**Crystals of space group R3c and their calculated density, minimum optical phonon frequency, band gap and maximum zone-centre phonon frequency without LO shift**

This table gives the density, minimum optical phonon frequency, band gap and maximum zone-centre phonon frequency without LO shift of 16 crystals of space group R3c, as obtained from r2SCAN calculations carried out in the unnamed plane-wave code.

```
crystal	density (g/cm³)	min. optical phonon at Γ (cm⁻¹)	band gap (eV)	max. phonon at Γ, no LO shift (cm⁻¹)
GaInO3	7.026	139	2.4	657
LiNbO3	4.640	156	4.0	889
CrBiO3	8.620	78	2.3	697
Ag3AsO4	6.637	29	0.4	785
CdTiO3	6.117	99	3.1	791
AlGaO3	5.316	196	4.8	729
ScAlO3	4.082	242	5.3	719
TiCrO3	4.876	-965	0.0	557
MgSiO3	3.987	283	6.4	859
LiTaO3	7.453	144	4.4	917
NaNbO3	4.547	101	3.3	917
GaInS3	4.615	63	0.8	355
LiTaS3	4.926	63	1.2	464
ScInO3	5.643	145	3.5	637
ZrCdO3	6.434	91	3.2	750
AlInO3	6.196	151	3.1	698
```

The band gap is largest for MgSiO3 (6.4 eV) and smallest for TiCrO3 (0.0 eV). Looking down the table, one sees that the band gap mostly follows the minimum optical phonon frequency: crystals with a higher minimum optical phonon frequency usually have a larger band gap. GaInO3 is an exception to this trend: its minimum optical phonon frequency is higher than that of ZrCdO3 (139 cm⁻¹ against 91 cm⁻¹), yet its band gap is smaller (2.4 eV against 3.2 eV). If the table is split into the 3 crystals that contain aluminium and the others, the mean band gap is 4.4 eV for the first group and 2.7 eV for the second.

In the table above, negative phonon frequencies are used to denote imaginary frequencies. An imaginary frequency means that the structure is not stable in this form.